For 9 crystals that contain sodium we calculated band gaps with revPBE, using FLEUR MaX-R8.1, and collected the results in the table. The geometries were taken from an earlier relaxation with PBE. The mean atomic mass needs no calculation, since the formula already fixes it.

<table>
<tr><th>crystal</th><th>mean atomic mass (u)</th><th>band gap (eV)</th></tr>
<tr><td>NaNdS2 (R-3m)</td><td>57.8</td><td>0.00</td></tr>
<tr><td>NaPt2 (cubic Laves)</td><td>137.7</td><td>0.00</td></tr>
<tr><td>NaAg2 (cubic Laves)</td><td>79.6</td><td>0.00</td></tr>
<tr><td>NaNbSe2 (P6_3/mmc)</td><td>68.5</td><td>0.54</td></tr>
<tr><td>NaNbS2 (P6_3/mmc)</td><td>45.0</td><td>0.67</td></tr>
<tr><td>NaAu3Se2 (P-3m1)</td><td>128.6</td><td>0.93</td></tr>
<tr><td>NaS (P6_3/mmc)</td><td>27.5</td><td>1.33</td></tr>
<tr><td>NaNbO2 (P6_3/mmc)</td><td>37.0</td><td>1.46</td></tr>
<tr><td>NaLaZr2O6 (P4/mmm)</td><td>44.0</td><td>3.20</td></tr>
</table>

There is a tendency for the mean atomic mass to be lower in crystals whose band gap is larger. An exception appears with NaAu3Se2 (band gap 0.93 eV, mean atomic mass 128.6 u) and NaNdS2 (band gap 0.00 eV, mean atomic mass 57.8 u): the crystal with the larger band gap, NaAu3Se2, has the higher mean atomic mass. Another case that does not fit is NaLaZr2O6 compared with NaS. With 3.20 eV, NaLaZr2O6 has a larger band gap than NaS with 1.33 eV, and still the mean atomic mass of NaLaZr2O6 (44.0 u) is higher than that of NaS (27.5 u).